Crystals of three elements: product of resistivity and mean free path, Fermi velocity and c-axis Drude plasma energy

Table lists 11 crystals of three elements with product of resistivity and mean free path, Fermi velocity and c-axis Drude plasma energy, calculated with PBE in VASP.

| crystal | structure | resistivity × mean free path (×10⁻¹⁶ Ω m²) | mean Fermi velocity (×10⁵ m/s) | c-axis Drude plasma energy (eV) |
|---|---|---|---|---|
| FeNiPt | P3m1 | 6.805 | 3.930 | 5.0 |
| TaVN | P3m1 | 10.192 | 4.555 | 5.3 |
| AlPtIr | P3m1 | 10.345 | 7.056 | 3.0 |
| TiTaAg2 | P4/mmm | 7.926 | 4.158 | 4.0 |
| CoNiCu | I4mm | 6.989 | 3.082 | 5.8 |
| WMoN | R3m | 10.713 | 3.883 | 3.8 |
| TiAl2Rh | P4/mmm | 10.343 | 3.639 | 3.8 |
| MnFe2Ni | P3m1 | 6.049 | 2.522 | 4.0 |
| Co2NiCu | I4/mmm | 6.630 | 2.610 | 6.1 |
| AlCuPt2 | P4/mmm | 21.564 | 5.879 | 4.9 |
| MnCo2Ni | P4mm | 7.305 | 2.064 | 3.7 |

AlPtIr has the highest Fermi velocity in the table, 7.056 ×10⁵ m/s. MnCo2Ni has the lowest, 2.064 ×10⁵ m/s. Where the product of resistivity and mean free path is larger, the Fermi velocity is mostly higher too.

WMoN vs TaVN: the product of resistivity and mean free path of WMoN is larger (10.713 ×10⁻¹⁶ Ω m² vs 10.192 ×10⁻¹⁶ Ω m²), its Fermi velocity lower (3.883 ×10⁵ m/s vs 4.555 ×10⁵ m/s). Contrary to the trend. 3 crystals contain platinum. Their mean Fermi velocity is 5.622 ×10⁵ m/s, against 3.314 ×10⁵ m/s for the rest. Pair TaVN/AlPtIr. Product of resistivity and mean free path: 10.192 ×10⁻¹⁶ Ω m²/10.345 ×10⁻¹⁶ Ω m², nearly equal. Fermi velocity: 4.555 ×10⁵ m/s/7.056 ×10⁵ m/s, clearly apart.